For 11 crystals that contain tantalum, the table gives densities of states near the Fermi level. The values come from PBEsol calculations that I run in VASP. Before these calculations, PBE serves to relax the crystal structures. Unlike the other columns, the mean atomic mass follows directly from the formula.

| crystal | structure | DOS within 0.2 eV of the Fermi level (states/eV per atom) | mean atomic mass (u) |
|---|---|---|---|
| TiTaRu4 | F-43m | 1.26 | 105.5 |
| Ta2SiGe4Pb | P-42m | 0.68 | 111.0 |
| TaVSe5 | I4mm | 0.60 | 89.5 |
| TaNbN | P4/nmm | 0.57 | 96.0 |
| HfTa3Si4 | Pm | 0.50 | 104.2 |
| TaWO4 | Cmmm | 0.45 | 71.5 |
| TaMo4CN4 | P-6m2 | 0.41 | 63.3 |
| TaW4CN4 | P-6m2 | 0.38 | 98.4 |
| TaNbWSi6 | P2 | 0.30 | 69.6 |
| HfTa2Nb2C5 | R-3m | 0.28 | 78.6 |
| TaNb2MoC3 | R3m | 0.22 | 71.2 |

I see a tendency for the density of states near the Fermi level to be higher in crystals whose mean atomic mass is higher. Compare HfTa2Nb2C5 with TaMo4CN4. The mean atomic mass is 78.6 u for HfTa2Nb2C5 and 63.3 u for TaMo4CN4. The density of states near the Fermi level is 0.28 states/eV per atom and 0.41 states/eV per atom. So HfTa2Nb2C5 has the higher mean atomic mass and yet the lower density of states near the Fermi level. HfTa3Si4 and TaVSe5 break the trend too: HfTa3Si4 has the higher mean atomic mass (104.2 u against 89.5 u), yet its density of states near the Fermi level of 0.50 states/eV per atom is lower than the 0.60 states/eV per atom of TaVSe5. The crystals that contain carbon (4 of them) have a mean density of states near the Fermi level of 0.32 states/eV per atom, the others one of 0.62 states/eV per atom.